Calculations with PBE in VASP 6.6.1 gave the formation energy and mean nearest-neighbour distance listed here for 15 crystals that contain magnesium.

\begin{tabular}{lrrr}
\hline
crystal & structure & formation energy (eV/atom) & mean nearest-neighbour distance (Å) \\
\hline
MgMnTeO & Pm & -0.96 & 2.301 \\
MgZn2Cd2Te5 & R3m & -0.53 & 2.754 \\
MgVCu2O4 & P-6m2 & -1.42 & 1.939 \\
Mg2ZnGeO4 & Amm2 & -1.80 & 2.008 \\
Mg5Te4S & R3m & -0.94 & 2.703 \\
MgZnRh4O8 & F-43m & -1.12 & 2.038 \\
Mg14AlSb & P-6m2 & -0.02 & 3.108 \\
MgZnSn2O6 & Cm & -1.76 & 2.007 \\
Mg10Al3In & Cm & -0.01 & 2.900 \\
MgHfB4 & Immm & -0.52 & 2.026 \\
Lu4MgZnPd2 & R-3m & -0.55 & 2.976 \\
Mg8TeSe3S4 & P3m1 & -1.26 & 2.519 \\
Mg2Zn2SnO5 & R3m & -1.77 & 2.028 \\
MgAgN & P6\_3/mmc & 0.21 & 2.316 \\
Mg5Cd3Se3S5 & Cm & -1.08 & 2.510 \\
\hline
\end{tabular}

The mean nearest-neighbour distance is largest for Mg14AlSb (3.108 Å) and smallest for MgVCu2O4 (1.939 Å). The mean nearest-neighbour distance and the formation energy tend to rise together: a larger mean nearest-neighbour distance usually goes with a higher formation energy. Mg8TeSe3S4 departs from this pattern relative to MgHfB4. Its mean nearest-neighbour distance is larger, 2.519 Å against 2.026 Å, while its formation energy is lower, -1.26 eV/atom against -0.52 eV/atom.